Below are density and formation energy for 12 crystals of space group Imm2 that contain tellurium. The values come from PBE calculations run in VASP. No calculation went into the mean atomic mass. It is taken from the formula.

| crystal | mean atomic mass (u) | density (g/cm³) | formation energy (eV/atom) |
|---|---|---|---|
| Sc2GeTe2Se2 | 82.2 | 5.1 | -0.9682 |
| Zn2Hg3Te5 | 137.1 | 6.7 | -0.2724 |
| CdHg4Te4S | 145.7 | 7.0 | -0.2183 |
| CaZn2TeS2 | 60.4 | 3.8 | -0.9244 |
| Cd4Hg4Te3Se4S | 123.9 | 6.4 | -0.3483 |
| Sn3TeSeS | 99.1 | 5.7 | -0.3444 |
| Zn5TeSe3S | 72.3 | 5.0 | -0.6534 |
| HgPb2Te3 | 166.3 | 8.0 | -0.2572 |
| Zn3Cd2TeSe4 | 86.4 | 5.3 | -0.6071 |
| Zn3TeSe2 | 80.3 | 5.2 | -0.6122 |
| Cd2SnTe2Se | 113.0 | 6.6 | -0.3373 |
| MgHg2Te3 | 134.7 | 6.2 | -0.3879 |

- Crystals with a higher formation energy mostly have a higher density as well.
- Against the trend, CdHg4Te4S has a higher formation energy than HgPb2Te3, -0.2183 eV/atom against -0.2572 eV/atom, and a density that is lower, 7.0 g/cm³ against 8.0 g/cm³.
- Averaged over the 5 crystals that contain mercury, the formation energy comes to -0.2968 eV/atom. Over the others it comes to -0.6353 eV/atom.
- -0.2183 eV/atom for CdHg4Te4S is the highest formation energy listed. The lowest is -0.9682 eV/atom, for Sc2GeTe2Se2.

Densities calculated with PBE are usually slightly too low, because the volumes are slightly too large.